Computed mean nearest-neighbour distance, elastic constant C44 and elastic constant C12 of crystals that contain hafnium

We compute the mean nearest-neighbour distance, elastic constant C44 and elastic constant C12 of 6 crystals that contain hafnium with PBE, using GPAW, and collect the results in the table.

| crystal | mean nearest-neighbour distance (Å) | C44 (GPa) | C12 (GPa) |
|---|---|---|---|
| HfO2 (P4_2/mnm) | 2.1063 | 101.2 | 185.47 |
| HfAl3 (I4/mmm) | 2.7944 | 88.8 | 87.43 |
| Hf5SiN8 (F-43m) | 2.0180 | 109.9 | 164.53 |
| ZrHfPb2O6 (P4/mmm) | 2.2586 | 67.2 | 130.86 |
| HfAl2 (cubic Laves) | 2.7956 | 87.8 | 51.42 |
| ZrHfSi2 (P4/mmm) | 2.6888 | 21.2 | 135.76 |

Crystals with a larger mean nearest-neighbour distance mostly have a lower elastic constant C12. HfO2 and Hf5SiN8 run against this tendency: HfO2 has the larger mean nearest-neighbour distance of the two (2.1063 Å against 2.0180 Å), yet its elastic constant C12, 185.47 GPa, is higher than that of Hf5SiN8, 164.53 GPa. HfAl2 shows the largest mean nearest-neighbour distance in the table (2.7956 Å), while Hf5SiN8 shows the smallest (2.0180 Å).